**Calculated density of states near the Fermi level, mean nearest-neighbour distance and density for crystals that contain germanium**

We calculated the density of states near the Fermi level, mean nearest-neighbour distance and density of 14 crystals that contain germanium with r2SCAN, using the unnamed plane-wave code. The table collects the results.

| crystal | DOS within 0.2 eV of the Fermi level (states/eV per atom) | mean nearest-neighbour distance (Å) | density (g/cm³) |
|---|---|---|---|
| TiNi4Ge3 (Im-3m) | 0.708 | 2.533 | 8.31 |
| LaCo2Ge2 (I4/mmm) | 0.704 | 2.506 | 7.85 |
| Ti2Ge (P-62m) | 0.564 | 2.611 | 5.74 |
| YRu2Ge2 (I4/mmm) | 0.466 | 2.584 | 8.21 |
| YRh2Ge2 (I4/mmm) | 0.457 | 2.586 | 8.40 |
| MoGeC2 (P3m1) | 0.420 | 1.983 | 6.45 |
| CoCuGe2 (Pmn2_1) | 0.395 | 2.350 | 8.11 |
| GeSnPb2 (P-6m2) | 0.390 | 2.781 | 7.22 |
| ZrTaV2Ge2 (P4mm) | 0.379 | 2.612 | 9.02 |
| AlCo2Ge2 (P-3m1) | 0.375 | 2.375 | 7.28 |
| InAg2Ge (P4/mmm) | 0.324 | 2.970 | 8.73 |
| SiGe (NiAs type) | 0.320 | 2.613 | 4.70 |
| ZrGeSb (P4/nmm) | 0.315 | 2.853 | 7.46 |
| Hf2Ge2TeO (P4mm) | 0.128 | 2.611 | 9.80 |

In this table the mean nearest-neighbour distance and the density show no clear relation. The density ranges from 4.70 g/cm³ for SiGe up to 9.80 g/cm³ for Hf2Ge2TeO.